I ran HSE06 calculations in VASP for 10 crystals of space group Aem2, and the table collects the resulting band gaps. All structures used here come from an earlier relaxation with PBEsol. The average atomic mass is just a consequence of the composition, so it is not an output of the calculations.

| crystal | mean atomic mass (u) | band gap (eV) |
|---|---|---|
| Mg2SiSnN4 | 31.43 | 2.694 |
| CaZrTiPbO6 | 48.24 | 4.100 |
| MgAg2GeS4 | 55.11 | 1.911 |
| ZnAg2SnS4 | 66.01 | 1.252 |
| Ga2HgS4 | 66.90 | 2.116 |
| Cd2GeSnP4 | 67.51 | 0.892 |
| CdGeAs2 | 83.72 | 0.000 |
| CuAg2AsSe4 | 83.76 | 0.000 |
| CaCu2GeTe4 | 93.77 | 0.000 |
| GaInHgTe4 | 127.93 | 0.966 |

The band gap and the mean atomic mass broadly run in opposite directions here. A larger band gap usually means a lower mean atomic mass, though not in every case. The trend does not hold everywhere. GaInHgTe4 has a larger band gap than CdGeAs2 (0.966 eV vs. 0.000 eV), and still its mean atomic mass (127.93 u) is higher than that of CdGeAs2 (83.72 u).